Maximum atomic spin moment, volume per atom and formation energy for crystals of four elements

This table holds calculated maximum atomic spin moment, volume per atom and formation energy for 15 crystals of four elements. The calculations used PBE+U as implemented in VASP.

| crystal | structure | max. spin moment of an atom (μB) | volume per atom (Å³) | formation energy (eV/atom) |
|---|---|---|---|---|
| Ba2V2CrO9 | P2_1 | 1.08 | 15.6 | −2.68 |
| Sr3Cr2InO8 | Pmm2 | 2.54 | 13.3 | −2.58 |
| HfVPb2O6 | P4mm | 1.02 | 13.9 | −2.55 |
| Ca7CoPb2O12 | C2 | 2.65 | 14.7 | −2.52 |
| Cr2SO4F2 | C2/c | 3.77 | 12.9 | −2.20 |
| Ba2NaMn3O6 | Fmmm | 3.41 | 15.3 | −2.19 |
| Na4Cr3CoO8 | P2/m | 2.94 | 10.4 | −2.08 |
| MnCr2Cd2O8 | Cm | 4.55 | 13.4 | −1.68 |
| V3AlCu3O8 | C2/m | 2.02 | 13.8 | −1.66 |
| Na4Mn3Ag2O6 | C2/c | 4.51 | 14.9 | −1.46 |
| Rb4MnNi2O6 | C2/m | 3.78 | 19.8 | −1.44 |
| K2Tl3FeO4 | Ibam | 4.12 | 28.2 | −1.14 |
| BaGdAuSi3 | Fddd | 6.96 | 23.2 | −0.60 |
| BaGdAl3Au | Fddd | 6.96 | 25.4 | −0.41 |
| EuNb3W3Sn5 | R-3m | 6.70 | 20.8 | −0.02 |

In most cases, the formation energy is higher where the maximum atomic spin moment is larger. Cr2SO4F2 has a larger maximum atomic spin moment than V3AlCu3O8 (3.77 μB against 2.02 μB). Its formation energy is nevertheless lower: −2.20 eV/atom against −1.66 eV/atom. The 12 crystals that contain oxygen have a mean maximum atomic spin moment of 3.03 μB, the others one of 6.87 μB.